Using GPAW 26.7.0 and PBEsol, the Debye temperature, maximum zone-centre phonon frequency without LO shift and shear modulus were calculated for 13 crystals of four elements. The results are tabulated below.

\begin{tabular}{lrrrr}
\hline
crystal & structure & elastic Debye temperature (K) & max. phonon at Γ, no LO shift (cm⁻¹) & shear modulus (GPa) \\
\hline
SnPbSeS & Pmm2 & 211.0 & 138 & 24.6 \\
Cd2HgTe2S & Imm2 & 159.9 & 238 & 14.3 \\
AlInCu2O4 & C2/m & 438.0 & 722 & 52.0 \\
Cd2HgSe2S & I-4m2 & 175.8 & 252 & 15.5 \\
K2CuPCl6 & Fm-3m & 284.7 & 283 & 16.5 \\
LiBiPCl & Pmn2\_1 & 222.5 & 328 & 18.7 \\
CdPbTeSe & R3m & 183.3 & 131 & 21.9 \\
CsLuC2O6 & C2/c & 298.4 & 1518 & 23.5 \\
K2NbBiO6 & Fm-3m & 568.3 & 801 & 98.7 \\
AlGa3SbAs3 & Cm & 315.1 & 341 & 37.8 \\
LiAlPtSn & F-43m & 209.7 & 341 & 22.1 \\
MgZnCd2Te4 & P3m1 & 174.6 & 266 & 14.7 \\
KAl2TlH8 & Cmmm & 356.1 & 1824 & 22.0 \\
\hline
\end{tabular}

The shear moduli range from 14.3 GPa for Cd2HgTe2S to 98.7 GPa for K2NbBiO6. A higher shear modulus usually goes with a higher Debye temperature in this table.

One departure concerns SnPbSeS and KAl2TlH8. The shear modulus is 24.6 GPa for SnPbSeS and 22.0 GPa for KAl2TlH8, while the Debye temperature is 211.0 K and 356.1 K respectively, so the Debye temperature of SnPbSeS is lower despite the higher shear modulus. A second departure is seen for LiAlPtSn relative to K2CuPCl6: the shear modulus of LiAlPtSn is higher, 22.1 GPa versus 16.5 GPa, whereas its Debye temperature is lower, 209.7 K versus 284.7 K. For the 3 entries that contain oxygen, the shear modulus averages 58.1 GPa. The corresponding mean for the other entries is 20.8 GPa.